The table below lists the transverse speed of sound and longitudinal speed of sound of 10 crystals that contain indium, calculated with PET-OMat-S in UPET. The mean atomic mass needs no calculation of this kind, since it is fixed by the formula of each crystal.

```
crystal              transverse speed of sound (km/s)  longitudinal speed of sound (km/s)  mean atomic mass (u)
GaIn3Sb4 (Cm)                                     1.8                               3.370                 112.7
Al2In4Sb3As3 (P3m1)                               2.2                               3.955                  91.9
GaIn5As3P3 (P3m1)                                 2.4                               4.332                  80.1
InNi3 (Pmmm)                                      2.2                               4.779                  72.7
ScIn3N4 (Pm)                                      3.0                               5.725                  55.7
Mn6GaInC2 (Fm-3m)                                 2.9                               5.314                  53.8
AlIn2BP4 (Cm)                                     3.2                               5.736                  48.9
ScInN2 (P-4m2)                                    3.0                               6.062                  46.9
AlGa3In2N6 (Cm)                                   3.8                               6.695                  45.8
YSc4InN6 (Cm)                                     4.8                               8.014                  39.0
```

The highest transverse speed of sound in the set belongs to YSc4InN6 (4.8 km/s), and the lowest belongs to GaIn3Sb4 (1.8 km/s). Sorting the table by transverse speed of sound shows the longitudinal speed of sound changing in the same direction in most cases, if not in all. Not every pair follows it, however. For GaIn5As3P3 the transverse speed of sound is 2.4 km/s and for InNi3 it is 2.2 km/s, so GaIn5As3P3 has the higher transverse speed of sound, but its longitudinal speed of sound of 4.332 km/s is lower than the 4.779 km/s found for InNi3. The 4 crystals that contain nitrogen have a mean transverse speed of sound of 3.6 km/s, while the remaining ones average 2.5 km/s.